Defect formation energy and outward shift of the neighbours of point defects in crystals that contain germanium

The defect formation energy and outward shift of the neighbours of 14 point defects in crystals that contain germanium were calculated with PET-OMAD-S, using UPET, and are collected in the table.

```
crystal       crystal structure                                                                                       defect  defect formation energy (eV)  mean outward shift of neighbours (Å)
Si8GeC7                      Pm                                                   Si vacancy (site 4 of 8), cell of 31 atoms                         5.846                                 0.280
ZnGeP2                    P-4m2                                                                 Ge vacancy, cell of 31 atoms                         3.800                                −0.243
Si2GeC                       Pm                                                   Ge vacancy (site 2 of 2), cell of 31 atoms                         2.962                                 0.295
Si5GeN8                     I-4                                            Ge-on-Si antisite (site 1 of 2), cell of 56 atoms                         2.450                                 0.083
Ca2Pd3Ge                   R-3m                                                                 Ge vacancy, cell of 23 atoms                         2.435                                 0.030
Ti2Si3Ge                     C2                                   Si vacancy (next to 2 Ge, 3 Si and 5 Ti), cell of 35 atoms                         2.214                                −0.013
Pt4SiGe3                     Pm                                                   Pt vacancy (site 3 of 4), cell of 31 atoms                         1.613                                −0.081
Si2Ge5C                    P3m1  C-on-Si antisite (next to 4 Ge), −0.5% biaxial strain in the (0001) plane, cell of 32 atoms                         1.575                                −0.268
Ge2Sb4Te5Se3                  –                                            Te vacancy (site 1 of 5), sheet, cell of 27 atoms                         1.238                                −0.105
Ge5As3                    Pm-3m                                                  Ge vacancy (next to 6 Ge), cell of 31 atoms                         0.728                                 0.150
ZnCu2GeTe4                I-42m                 Cu-on-Ge antisite, −0.5% biaxial strain in the (001) plane, cell of 32 atoms                         0.624                                −0.112
Ge7Sn                     I-42m                                            Sn-on-Ge antisite (site 2 of 3), cell of 32 atoms                         0.219                                 0.123
Si7Ge                        Cm                                            Ge-on-Si antisite (site 3 of 7), cell of 32 atoms                         0.037                                 0.035
Ge3Sn                        Cm                                  Ge-on-Sn antisite (next to 3 Ge and 1 Sn), cell of 24 atoms                        −0.217                                −0.118
```

The defect formation energy of the Si vacancy in Si8GeC7, 5.846 eV, is the highest defect formation energy in the set. At the other end lies the Ge-on-Sn antisite in Ge3Sn, with −0.217 eV. The table reveals no consistent connection between defect formation energy and outward shift of the neighbours. For the 3 crystals that contain carbon, the defect formation energy averages 3.461 eV. The other crystals average 1.376 eV.

Defect energies are for neutral defects, with atoms exchanged against the pure elements.